### Substitution energy, distance to the site's neighbours and change in volume per atom across point defects in crystals that contain zinc

What this table holds is the substitution energy, distance to the site's neighbours and change in volume per atom of 8 point defects in crystals that contain zinc. None of it is measured: every value comes from PET-OMat-S calculations run in UPET.

| crystal | crystal structure | defect | substitution energy (eV) | mean distance to neighbours (Å) | change in volume (%) |
|---|---|---|---|---|---|
| Zn2HgS3 | P6_3mc | Al-doped, cell of 36 atoms | -1.960 | 2.288 | -1.5 |
| ZnS | P6_3mc | Al-doped, cell of 36 atoms | 0.165 | 2.297 | 0.0 |
| Zn2BeHgTe4 | Pmm2 | As-doped, cell of 32 atoms | 0.611 | 2.436 | -1.5 |
| Zn2CdS3 | R3 | P-doped, cell of 24 atoms | 1.994 | 2.364 | 0.8 |
| MgZnO2 | P3m1 | In-doped, cell of 36 atoms | 3.588 | 2.128 | 2.5 |
| ZnO | wurtzite | Te-doped, cell of 36 atoms | 3.944 | 2.361 | 3.2 |
| Mg2ZnO3 | P-3m1 | Cu-doped, cell of 48 atoms | 4.772 | 2.155 | 0.1 |
| MgZn2O3 | P3m1 | Au-doped, cell of 36 atoms | 6.939 | 2.288 | 1.7 |

Looking across the table, a higher substitution energy tends to come with a larger change in volume per atom. The tendency does not hold for every pair. Cu-doped Mg2ZnO3 has the higher substitution energy (4.772 eV against 3.588 eV for In-doped MgZnO2), yet its change in volume per atom of 0.1 % is smaller than that of In-doped MgZnO2, at 2.5 %. Of the crystals here, 4 contain oxygen. Their mean change in volume per atom is 1.9 %, against -0.6 % for the others. The defects here are neutral, and their energies are for atoms exchanged with the pure elements.